# Films with (010) faces: surface energy and mean nearest-neighbour distance

Here we look at 9 films with (010) faces. For each one, the table gives the surface energy and mean nearest-neighbour distance, calculated with PET-OMat-S using UPET 0.3.1.

```json
[
  {"crystal": "CrB4(010)", "crystal structure": "Pnnm", "film": "10.9 Å", "surface energy (J/m²)": 4.04, "mean nearest-neighbour distance (Å)": 1.777},
  {"crystal": "FeNiB2(010)", "crystal structure": "Pmc2_1", "film": "7.8 Å", "surface energy (J/m²)": 2.32, "mean nearest-neighbour distance (Å)": 1.919},
  {"crystal": "PtSi(010)", "crystal structure": "Pnma", "film": "7.3 Å", "surface energy (J/m²)": 1.39, "mean nearest-neighbour distance (Å)": 2.395},
  {"crystal": "TiNi(010)", "crystal structure": "P2_1/m", "film": "11.9 Å", "surface energy (J/m²)": 2.05, "mean nearest-neighbour distance (Å)": 2.470},
  {"crystal": "PdSe2(010)", "crystal structure": "Pa-3", "film": "6.3 Å", "surface energy (J/m²)": 0.18, "mean nearest-neighbour distance (Å)": 2.475},
  {"crystal": "PtGe2(010)", "crystal structure": "Pnnm", "film": "12.4 Å", "surface energy (J/m²)": 0.91, "mean nearest-neighbour distance (Å)": 2.523},
  {"crystal": "NbVAs4(010)", "crystal structure": "Cm", "film": "8.4 Å", "surface energy (J/m²)": 1.37, "mean nearest-neighbour distance (Å)": 2.556},
  {"crystal": "TiSi(010)", "crystal structure": "Cmmm", "film": "6.2 Å", "surface energy (J/m²)": 1.02, "mean nearest-neighbour distance (Å)": 2.639},
  {"crystal": "Ba2Bi3(010)", "crystal structure": "Immm", "film": "7.8 Å", "surface energy (J/m²)": 0.37, "mean nearest-neighbour distance (Å)": 3.320}
]
```

As a rule, crystals with a larger mean nearest-neighbour distance have a lower surface energy, though the rule does not hold in every case. One exception is given by TiSi(010) and PdSe2(010), with values of mean nearest-neighbour distance of 2.639 Å and 2.475 Å and values of surface energy of 1.02 J/m² and 0.18 J/m². Here the crystal with the larger mean nearest-neighbour distance, TiSi(010), has the higher surface energy. The mean nearest-neighbour distance spans a range from 1.777 Å for CrB4(010) up to 3.320 Å for Ba2Bi3(010). These are the smallest and largest values in the table.